# Calculated maximum zone-centre phonon frequency without LO shift, shear modulus and lattice parameter c across crystals of space group C2

Here we have 8 crystals of space group C2. Their maximum zone-centre phonon frequency without LO shift, shear modulus and lattice parameter c were computed with PET-OMAD-S+D3(BJ), using UPET.

| crystal | max. phonon at Γ, no LO shift (cm⁻¹) | shear modulus (GPa) | c (Å) |
|---|---|---|---|
| Hf3Si3N8 | 948.7 | 78 | 6.551 |
| Zr3Si3N8 | 932.3 | 68 | 6.630 |
| Ga2Cu2SeS3 | 360.0 | 32 | 5.307 |
| Al2Cu2SeS3 | 446.5 | 30 | 5.273 |
| Al2In4B2Sb3As5 | 566.8 | 30 | 8.099 |
| Al3InSb2As2 | 357.8 | 29 | 5.954 |
| In2Cu2SeS3 | 323.9 | 21 | 5.483 |
| Zn2Cd2Te3Se | 218.4 | 18 | 6.120 |

The shear modulus and the maximum zone-centre phonon frequency without LO shift tend to go up together: where the shear modulus is higher, the maximum zone-centre phonon frequency without LO shift is mostly higher as well. The tendency does not hold for Ga2Cu2SeS3 and Al2In4B2Sb3As5. The shear modulus is 32 GPa for Ga2Cu2SeS3 and 30 GPa for Al2In4B2Sb3As5, while the maximum zone-centre phonon frequency without LO shift is 360.0 cm⁻¹ and 566.8 cm⁻¹ respectively, so the maximum zone-centre phonon frequency without LO shift of Ga2Cu2SeS3 is lower. Averaged over the 4 crystals that contain selenium, the maximum zone-centre phonon frequency without LO shift is 337.2 cm⁻¹, compared with 701.4 cm⁻¹ for the rest. Looking at the maximum zone-centre phonon frequency without LO shift, Hf3Si3N8 sits at the top with 948.7 cm⁻¹, while Zn2Cd2Te3Se is at the bottom with 218.4 cm⁻¹.